# Young's modulus and maximum zone-centre phonon frequency without LO shift in a set of crystals that contain indium

Below are 18 crystals that contain indium. Their Young's modulus and maximum zone-centre phonon frequency without LO shift come from AM05 calculations carried out in SIESTA.

| crystal | structure | Young's modulus (GPa) | max. phonon at Γ, no LO shift (cm⁻¹) |
|---|---|---|---|
| InPbI3 | Cmcm | 14 | 106.6 |
| CaIn2Te4 | I-4 | 19 | 182.4 |
| NaIn2 | P6/mmm | 26 | 149.0 |
| Rb2ScInSe4 | I-42m | 28 | 268.9 |
| InCd2AgSe4 | I-42m | 40 | 205.4 |
| In4Sb3P | P-43m | 58 | 271.9 |
| GaIn2Sb3 | P3m1 | 60 | 207.6 |
| AlGaIn2Sb4 | P-42m | 60 | 300.7 |
| InAs | zinc blende | 68 | 211.6 |
| Ga2InSb3 | Imm2 | 70 | 217.4 |
| InCu2Sb | P-6m2 | 83 | 244.8 |
| InP | wurtzite | 83 | 325.3 |
| AlGaInAs3 | P3m1 | 90 | 363.1 |
| In2Ni | antifluorite | 100 | 176.9 |
| AlIn2Cu3O6 | C2/m | 114 | 686.2 |
| InN | zinc blende | 130 | 441.0 |
| Y3InN | Pm-3m | 165 | 413.6 |
| AlInO3 | R3m | 224 | 648.5 |

Crystals with a higher maximum zone-centre phonon frequency without LO shift mostly have a higher Young's modulus as well. The tendency does not hold for In4Sb3P and In2Ni. Although In4Sb3P has the higher maximum zone-centre phonon frequency without LO shift, 271.9 cm⁻¹ compared with 176.9 cm⁻¹, its Young's modulus of 58 GPa is lower than the 100 GPa of In2Ni. Of all entries, AlIn2Cu3O6 has the highest maximum zone-centre phonon frequency without LO shift (686.2 cm⁻¹) and InPbI3 has the lowest (106.6 cm⁻¹).